Mean nearest-neighbour distance, density and net spin moment per atom of crystals of three elements

This table covers 7 crystals of three elements. For each crystal it gives the mean nearest-neighbour distance, density and net spin moment per atom. The values come from calculations with r2SCAN, run in the unnamed plane-wave code.

| crystal | structure | mean nearest-neighbour distance (Å) | density (g/cm³) | net moment per atom (μB) |
|---|---|---|---|---|
| FeCoPt2 | P4/mmm | 2.670 | 15.4 | 1.5 |
| MnNi6Pt | P4/mmm | 2.526 | 10.8 | 1.1 |
| In2FeS4 | spinel | 2.428 | 4.6 | 0.6 |
| VSbO4 | I-4m2 | 1.986 | 5.4 | 0.3 |
| Cu2SnO4 | spinel | 2.015 | 6.5 | 0.3 |
| CdMoF6 | R-3 | 1.994 | 4.5 | 0.2 |
| Al4CoNi3 | P4/mmm | 2.473 | 6.1 | 0.2 |

Crystals with a higher density mostly have a larger mean nearest-neighbour distance as well. VSbO4 and In2FeS4 form an exception. VSbO4 has the higher density of the two, with 5.4 g/cm³ against 4.6 g/cm³. Its mean nearest-neighbour distance, however, is smaller, with 1.986 Å against 2.428 Å. The mean nearest-neighbour distance ranges from 1.986 Å for VSbO4 to 2.670 Å for FeCoPt2.